Crystals of space group I-42d: band gaps

Below you find the band gaps of 14 crystals of space group I-42d. None of these values were measured. They were calculated with HSE06@PBE in GPAW. All structures had been relaxed in advance. That relaxation used PBE, a different method. The average atomic mass is given for reference. It follows from the formula of each crystal.

| crystal | band gap (eV) | mean atomic mass (u) |
|---|---|---|
| SnS2 | 2.85 | 61 |
| LiInTe2 | 2.06 | 94 |
| ZnCl2 | 5.56 | 45 |
| GeSn2N4 | 1.39 | 52 |
| LiInSe2 | 2.33 | 70 |
| Ge2SnN4 | 2.02 | 46 |
| BeSiAs2 | 1.67 | 47 |
| NaS2 | 3.04 | 29 |
| LiGaSe2 | 2.85 | 59 |
| Si2GeN4 | 4.60 | 26 |
| LiInS2 | 3.07 | 46 |
| SiPbC2 | 2.20 | 65 |
| GaAgTe2 | 0.91 | 108 |
| LiBS2 | 3.40 | 20 |

A pattern appears when we sort by band gap. As the band gap becomes larger, the mean atomic mass mostly becomes lower. Some crystals may break the pattern. Here is one exception. The band gap of SnS2 is 2.85 eV, and that of Ge2SnN4 is 2.02 eV. So SnS2 has the larger band gap. But the mean atomic mass of SnS2 is higher: 61 u, compared with 46 u for Ge2SnN4.